## Crystals that contain phosphorus: effective electron mass, effective hole mass and band gap

We calculated the effective electron mass, effective hole mass and band gap of 6 crystals that contain phosphorus with TM, using VASP. The table collects the results.

```
crystal           electron mass (mₑ)  hole mass (mₑ)  band gap (eV)
B2PN (P-4m2)                   0.261            0.26          0.380
CsCdP (P4/nmm)                 0.300            0.50          0.485
Al2GaSb2P (Imm2)               0.206            0.20          0.564
Ga2CuPS2 (I-4m2)               0.164            0.36          0.588
RbCdP (P4/nmm)                 0.126            0.50          0.655
Al2AsP (R3m)                   0.318            0.31          1.359
```

Knowing the effective hole mass of a crystal in this table tells us little about its band gap. The band gap ranges from 0.380 eV for B2PN up to 1.359 eV for Al2AsP.